Calculated values: outward shift of the neighbours and maximum gap near the Fermi level of point defects in crystals that contain indium

In the following table, 11 point defects in crystals that contain indium are compared by their outward shift of the neighbours and maximum gap near the Fermi level, as calculated with r2SCAN+rVV10 in the unnamed plane-wave code.

\begin{tabular}{lrrrr}
\hline
crystal & crystal structure & defect & mean outward shift of neighbours (Å) & max. gap near the Fermi level (eV) \\
\hline
ScInO3 & R32 & Sc vacancy, cell of 39 atoms & 0.20 & 2.82 \\
Al2GaInN4 & P-42m & In-on-Al antisite, cell of 32 atoms & 0.21 & 2.12 \\
Sc3Ga2InN6 & Cm & Ga vacancy (site 2 of 2), cell of 23 atoms & 0.14 & 1.92 \\
Al3InP4 & I-42m & In-on-Al antisite (site 2 of 2), cell of 32 atoms & 0.14 & 1.88 \\
AlInP2 & Pmc2\_1 & Al-on-In antisite, cell of 32 atoms & -0.14 & 1.80 \\
GaInS3 & R3c & Ga vacancy, cell of 39 atoms & 0.07 & 1.10 \\
Ga3In2N5 & R3m & N vacancy (site 5 of 5), cell of 29 atoms & 0.02 & 0.90 \\
AlIn2As2P & Imm2 & As-on-Al antisite, cell of 30 atoms & 0.12 & 0.86 \\
Al2In3As5 & R3m & In-on-Al antisite (site 1 of 2), cell of 40 atoms & 0.13 & 0.75 \\
Y3Sc4InN8 & Pmmm & Y-on-Sc antisite, cell of 32 atoms & 0.07 & 0.64 \\
Ga2In2TeSe3 & Cm & Se-on-Te antisite, +1\% biaxial strain in the (100) plane, cell of 32 atoms & -0.07 & 0.55 \\
\hline
\end{tabular}

As a rule, though with some exceptions, the outward shift of the neighbours is larger for crystals whose maximum gap near the Fermi level is larger. Compared with the In-on-Al antisite in Al2In3As5, the Al-on-In antisite in AlInP2 has a larger maximum gap near the Fermi level (1.80 eV versus 0.75 eV) but a smaller outward shift of the neighbours (-0.14 Å versus 0.13 Å), contrary to the general pattern. At 2.82 eV, the Sc vacancy in ScInO3 has the largest maximum gap near the Fermi level in the table, and the Se-on-Te antisite in Ga2In2TeSe3, at 0.55 eV, has the smallest.